A table of maximum atomic spin moment and gap between filled and empty levels for point defects in crystals that contain oxygen

For this exercise we took 10 point defects in crystals that contain oxygen and calculated their maximum atomic spin moment and gap between filled and empty levels with r2SCAN, using the unnamed plane-wave code. The results are in the table.

```
crystal     crystal structure                                     defect  max. spin moment of an atom (μB)  gap between filled and empty levels (eV)
ZnMoO4                   P2/c                 Ag-doped, cell of 24 atoms                              0.47                                      0.10
SiO2                     Ibam                 Ga-doped, cell of 54 atoms                              0.15                                      0.02
Mg4NiO5                  C2/m                 Ga-doped, cell of 50 atoms                              1.54                                      0.00
BiSb3Br4O4                  –          Sn-doped, sheet, cell of 24 atoms                              0.17                                      0.56
ZrTi3O8                  P2/m  O vacancy (site 2 of 4), cell of 47 atoms                              0.26                                      0.05
MnAl2O4                spinel                 Fe-doped, cell of 56 atoms                              3.95                                      0.00
CrReO4                  P-43m                                    6.25% N                              3.16                                      0.00
WO3                    P6/mmm                                   11.1% Pt                              0.51                                      0.00
Mg2SiO4                spinel                 Sb-doped, cell of 56 atoms                              0.19                                      1.26
LaGaO3                   R-3c                                    16.7% P                              0.48                                      0.00
```

As a rule, a larger maximum atomic spin moment went along with a smaller gap between filled and empty levels in this table. The rule was a tendency, and it had exceptions. The trend breaks for Ag-doped ZnMoO4 and Ga-doped SiO2. Although the maximum atomic spin moment of Ag-doped ZnMoO4 is larger (0.47 μB, compared with 0.15 μB for Ga-doped SiO2), the gap between filled and empty levels of Ag-doped ZnMoO4 is larger (0.10 eV, compared with 0.02 eV).